The maximum gap near the Fermi level and maximum atomic spin moment of point defects in crystals that contain oxygen from calculation

Each of the 15 point defects in crystals that contain oxygen in the table has been treated with PBEsol in SIESTA, and the maximum gap near the Fermi level and maximum atomic spin moment given there are the results of these calculations.

| crystal | crystal structure | defect | max. gap near the Fermi level (eV) | max. spin moment of an atom (μB) |
|---|---|---|---|---|
| Sr2NiMoO6 | I4/m | Fe-doped, cell of 40 atoms | 0.23 | 3.70 |
| GeSn3O8 | Pmmm | N-doped, cell of 24 atoms | 0.27 | 0.83 |
| NiO | R-3m | S-doped, cell of 28 atoms | 0.44 | 1.26 |
| ScInCdO4 | R3m | N-doped, cell of 28 atoms | 0.69 | 0.62 |
| Li2BiSbO6 | R3 | Li-on-Bi antisite, cell of 40 atoms | 0.94 | 0.59 |
| Mg2SiSnO6 | R3 | Au-doped, cell of 40 atoms | 1.12 | 0.48 |
| Ta2O5 | C2/m | N-doped, cell of 28 atoms | 1.65 | 0.65 |
| MgZnO2 | P3m1 | Mg vacancy, cell of 35 atoms | 1.94 | 0.30 |
| ScGa2InO6 | P-3m1 | Zn-doped, cell of 30 atoms | 2.00 | 0.22 |
| NaLiNb2O6 | R3 | Li-on-Nb antisite (site 1 of 2), cell of 40 atoms | 2.02 | 0.75 |
| Sc2O3 | P-3m1 | N-doped, cell of 30 atoms | 2.49 | 0.54 |
| LaGaO3 | Imma | La vacancy, cell of 29 atoms | 3.34 | 0.49 |
| ZrHfO4 | P2_1/m | 12.5% F | 3.52 | 0.33 |
| Si3GeO8 | P-4 | B-doped, cell of 24 atoms | 5.24 | 0.20 |
| SiO2 | P2_12_12_1 | Ga-doped, cell of 24 atoms | 5.33 | 0.15 |

A larger maximum atomic spin moment generally goes along with a smaller maximum gap near the Fermi level in this table. Counter to this trend, the maximum atomic spin moment of the Li-on-Nb antisite in NaLiNb2O6 (0.75 μB) is larger than that of Au-doped Mg2SiSnO6 (0.48 μB), and yet the maximum gap near the Fermi level of the Li-on-Nb antisite in NaLiNb2O6 (2.02 eV) is larger than that of Au-doped Mg2SiSnO6 (1.12 eV). Of the crystals listed, Ga-doped SiO2 has the largest maximum gap near the Fermi level, at 5.33 eV, and Fe-doped Sr2NiMoO6 the smallest, at 0.23 eV. A mean maximum gap near the Fermi level of 3.90 eV holds for the 3 crystals that contain silicon, and one of 1.63 eV for all other entries.